**Crystals of space group P4/nmm that contain phosphorus: density, lattice parameter a and density of states near the Fermi level**

The table lists density, lattice parameter a and density of states near the Fermi level for 13 crystals of space group P4/nmm that contain phosphorus. All values were obtained from PBE calculations in GPAW.

```
crystal  density (g/cm³)  a (Å)  DOS within 0.2 eV of the Fermi level (states/eV per atom)
VMnP                6.20  3.474                                                        0.8
BeInP               4.74  3.597                                                        0.2
SrAlP               2.96  4.289                                                        0.2
HfMnP              10.13  3.631                                                        0.4
MnCrP               6.51  3.458                                                        1.0
ZrPdP2              6.70  3.737                                                        0.5
TaMnP              11.03  3.551                                                        0.5
Fe2P                6.92  3.464                                                        0.9
NaMnP               3.61  3.759                                                        0.5
KMnP                2.71  3.795                                                        0.7
LiNiP               3.94  3.732                                                        0.7
ZrNiP2              6.03  3.612                                                        0.4
SrSnP               4.52  4.392                                                        0.3
```

- In general, lattice parameter a falls as density rises in this set.
- Compared with VMnP, HfMnP has a higher density (10.13 g/cm³ versus 6.20 g/cm³) and yet a larger lattice parameter a (3.631 Å versus 3.474 Å).
- The trend is also broken by ZrPdP2, whose density (6.70 g/cm³) is higher than that of BeInP (4.74 g/cm³) but whose lattice parameter a (3.737 Å) is larger than the 3.597 Å found for BeInP.
- The largest lattice parameter a in the table belongs to SrSnP (4.392 Å), the smallest to MnCrP (3.458 Å).